Values of distance to the site's neighbours and gap between filled and empty levels are given for 14 point defects in crystals that contain fluorine. All were obtained from r2SCAN calculations performed with VASP.

```
crystal,crystal structure,defect,mean distance to neighbours (Å),gap between filled and empty levels (eV)
KGaF4,I-4m2,"In-doped, cell of 30 atoms",2.0008,5.640
LiMnF3,R-3,"Cd-doped, cell of 40 atoms",2.4207,0.362
MnF2,P4_2/mnm,"Fe-doped, cell of 24 atoms",2.0833,1.191
CsCdF3,cubic perovskite,"Al-doped, cell of 35 atoms",1.8457,0.000
MgF2,P4_2/mnm,"In-doped, cell of 24 atoms",2.2428,0.077
KHF2,I4/mcm,"Rb-doped, cell of 32 atoms",2.8242,7.958
SrF2,fluorite,"In-doped, cell of 24 atoms",2.4669,0.532
RbCaF3,cubic perovskite,"Ra-doped, cell of 35 atoms",3.0006,0.000
CaCrF4,I4/mcm,"H-doped, cell of 24 atoms",1.7581,2.217
Cs2NaYF6,Fm-3m,"Sc-doped, cell of 40 atoms",2.0421,7.749
YF3,ReO3 type,"In-doped, cell of 32 atoms",2.1072,6.876
LiF,rock salt,"H-doped, cell of 54 atoms",2.0010,8.306
Mg3CdF8,C2/m,12.5% O,2.0860,2.152
CrF3,R-3c,"Fe-doped, cell of 32 atoms",1.9242,1.090
```

The distance to the site's neighbours does not vary in any consistent way with the gap between filled and empty levels among these crystals. The largest and smallest values of the distance to the site's neighbours are those of Ra-doped RbCaF3 (3.0006 Å) and H-doped CaCrF4 (1.7581 Å).